Fermi velocity, density of states near the Fermi level and maximum atomic spin moment of crystals that contain cobalt

Here we turn to 9 crystals that contain cobalt. Their Fermi velocity, density of states near the Fermi level and maximum atomic spin moment, as calculated with r2SCAN in GPAW, are listed in the table that follows. The mean atomic mass in the table is not a result of the calculations but follows directly from the formula.

```
crystal	structure	mean Fermi velocity (×10⁵ m/s)	mean atomic mass (u)	DOS within 0.2 eV of the Fermi level (states/eV per atom)	max. spin moment of an atom (μB)
NbAlCo2	Heusler	4.6	59.44	0.212	1.2
AlCo	WC type	5.3	42.96	0.483	1.1
ZnCo2Ge	Heusler	5.0	63.97	0.500	0.6
Co2NiSi	Heusler	3.2	51.16	0.772	1.4
MnCo3	P-6m2	2.7	57.93	0.863	3.4
CoNi2	CdI2 type	3.7	58.77	0.989	2.0
MnInCo2	Heusler	2.9	71.91	1.019	3.3
ZnCo	CsCl type	2.6	62.16	1.542	1.3
CoO	rock salt	0.9	37.47	1.791	2.6
```

In the table, MnCo3 has the largest maximum atomic spin moment and ZnCo2Ge the smallest, with values of 3.4 μB and 0.6 μB respectively. The table suggests that the maximum atomic spin moment generally runs against the Fermi velocity: crystals whose Fermi velocity is higher mostly have a maximum atomic spin moment that is smaller. The tendency does not hold for MnCo3 and CoO. With a higher Fermi velocity (2.7 ×10⁵ m/s against 0.9 ×10⁵ m/s), MnCo3 still has a larger maximum atomic spin moment (3.4 μB against 2.6 μB). Another case of this kind is CoNi2 set beside ZnCo: the Fermi velocity of CoNi2 is higher (3.7 ×10⁵ m/s versus 2.6 ×10⁵ m/s), whereas its maximum atomic spin moment is larger, 2.0 μB against 1.3 μB for ZnCo.